The table lists lattice parameter a, lattice parameter b and density for 9 crystals of space group P2/m that contain ruthenium, all calculated with PET-MAD-S 1.6 in UPET.

```
crystal      a (Å)   b (Å)  density (g/cm³)
RuOsAs4     5.4368  3.0427             9.56
ZrHfTiRuN4  5.2425  3.2199             9.22
Al2RhRu     5.1637  4.2180             8.08
ZrHfRu2N4   4.8978  3.2849            10.37
TiRu2WO8    4.7445  2.8677             7.25
TiCrRu2O8   4.6391  2.8140             5.89
HfTiRu2O8   4.6364  3.0853             6.97
TiNbRu2O8   4.6266  3.0402             6.02
Ru3WO8      4.5936  3.0446             7.94
```

In most pairs of crystals, the one with the larger lattice parameter b also had the higher density. The comparison of Al2RhRu with RuOsAs4 ran the other way. With 4.2180 Å against 3.0427 Å, Al2RhRu had the larger lattice parameter b, yet its density of 8.08 g/cm³ was lower than the 9.56 g/cm³ of RuOsAs4.